### Minimum direct gaps of crystals that contain gallium

We calculated minimum direct gaps for 15 crystals that contain gallium. The method was PBEsol+D3(BJ), and the program was GPAW 26.7.0. Before these calculations, the structures had been relaxed with PBEsol. No calculation was needed for the mean atomic mass. The formula gives it.

| crystal | structure | minimum direct gap (eV) | mean atomic mass (u) |
|---|---|---|---|
| LiGaO2 | P4_12_12 | 3.340 | 27 |
| LiGaO2 | P6_3/mmc | 2.993 | 27 |
| Ga3AlN4 | Cm | 2.491 | 37 |
| Ga2HgS4 | I-4 | 1.650 | 67 |
| GaAlP2 | P-4m2 | 1.577 | 40 |
| NaGaO2 | P6_3/mmc | 1.511 | 31 |
| AlGaInP3 | Imm2 | 1.448 | 51 |
| Ga5InN6 | Cm | 1.317 | 46 |
| Al3Ga2InAs6 | Cm | 0.896 | 65 |
| GaInP2 | P3m1 | 0.647 | 62 |
| Al2GaSb2As | Imm2 | 0.534 | 74 |
| Al2GaSb2As | I-4m2 | 0.395 | 74 |
| AlGaIn2S6 | P-6m2 | 0.380 | 52 |
| GaInN2 | R3m | 0.209 | 53 |
| GaCuSe2 | I-42d | 0.146 | 73 |

Sorting by the mean atomic mass roughly sorts the crystals by the minimum direct gap in reverse. The tendency does not hold for Ga2HgS4 and Ga5InN6. Ga2HgS4 has a higher mean atomic mass (67 u vs. 46 u). Its minimum direct gap is nonetheless larger (1.650 eV vs. 1.317 eV). A further exception is Al3Ga2InAs6 compared with AlGaIn2S6. The mean atomic mass of Al3Ga2InAs6 is higher: 65 u versus 52 u. Its minimum direct gap is still larger: 0.896 eV versus 0.380 eV. The 3 crystals that contain oxygen have a mean minimum direct gap of 2.615 eV. The others average 0.974 eV. The minimum direct gap ranges from 0.146 eV for GaCuSe2 to 3.340 eV for LiGaO2 (P4_12_12). Some of these crystals exist only on paper. Calculations like these cannot show which of them can be made.